Computed ionisation energy and electron affinity for sheets that contain titanium

This table lists the ionisation energy and electron affinity of 6 sheets that contain titanium, calculated with r2SCAN+rVV10 in VASP. All geometries were relaxed with r2SCAN first, and the values here were calculated on those.

| crystal | ionisation energy (eV) | electron affinity (eV) |
|---|---|---|
| TiBr3 | 5.544 | 4.9 |
| TiCl3 | 5.696 | 5.1 |
| Hf2TiSe6 | 5.744 | 5.4 |
| ZrTiSn2S8 | 6.814 | 6.3 |
| TiSnS4 | 6.741 | 6.4 |
| Ti2SeS3 | 5.735 | 5.7 |

Crystals with a larger electron affinity tend to have a higher ionisation energy as well. TiSnS4 doesn't follow this tendency: its electron affinity is larger than that of ZrTiSn2S8 (6.4 eV against 6.3 eV), yet its ionisation energy is lower (6.741 eV against 6.814 eV). The electron affinity ranges from 4.9 eV for TiBr3 up to 6.4 eV for TiSnS4.